We calculate the band gap, effective hole mass and density of 14 crystals that contain germanium with PBEsol, using VASP, and collect the results below.

| crystal | structure | band gap (eV) | hole mass (mₑ) | density (g/cm³) |
|---|---|---|---|---|
| Hf4SiGeN8 | C2/m | 0.856 | 0.58 | 9.3 |
| Hf2GeSnO8 | Pmmn | 2.087 | 1.69 | 8.1 |
| SiGe2Sn3N8 | Cm | 0.678 | 0.77 | 6.7 |
| Sr3HfGeO7 | I4mm | 2.720 | 1.45 | 6.5 |
| ZrGe5N8 | R-3m | 0.833 | 0.40 | 6.3 |
| GeSnCO | R3m | 0.378 | 0.54 | 6.2 |
| SiGeSn2O8 | C2/m | 1.409 | 1.36 | 6.2 |
| YTaSiGeO8 | I-4m2 | 3.472 | 2.50 | 6.0 |
| Zn4SiGe2SnN8 | P1 | 1.659 | 0.54 | 6.0 |
| ZnGe2O5 | P-1 | 2.033 | 2.56 | 5.8 |
| Ca3Ga3GeSn2H3 | R3 | 0.336 | 0.09 | 4.7 |
| ZnCu2GeS4 | I-4 | 0.650 | 0.33 | 4.5 |
| Ge2CO6 | C2 | 3.661 | 3.53 | 4.2 |
| TiSiGeO6 | P2 | 4.245 | 2.54 | 2.7 |

The band gap and the effective hole mass mostly increase together across the table. Zn4SiGe2SnN8 and SiGe2Sn3N8 go the other way. Zn4SiGe2SnN8 has the larger band gap, 1.659 eV against 0.678 eV, and still its effective hole mass is smaller, 0.54 mₑ against 0.77 mₑ. The effective hole mass ranges from 0.09 mₑ for Ca3Ga3GeSn2H3 up to 3.53 mₑ for Ge2CO6.